## Elastic constant C13 and Poisson's ratio for a set of crystals that contain cadmium

For 8 crystals that contain cadmium, elastic constant C13 and Poisson's ratio were computed with SevenNet 0.13.0 at the SevenNet-l3i5 level and are collected below.

```
crystal     structure  C13 (GPa)  Poisson's ratio
Zn2CdHg3S6       P3m1      38.97           0.3649
CdHg4Te4Se        I-4      30.76           0.3469
Zn2Cd2SeS3       P3m1      39.95           0.3602
Ta2CdO6      P4_2/mnm     140.59           0.3320
Cd4TeSe3         P3m1      27.89           0.3610
ZnCdO2            R3m      87.10           0.3960
In2CdSnO6       P-6m2      77.98           0.3878
CdSe         wurtzite      31.81           0.3656
```

Poisson's ratios range from 0.3320 for Ta2CdO6 to 0.3960 for ZnCdO2. The tabulated values show no consistent link between Poisson's ratio and elastic constant C13.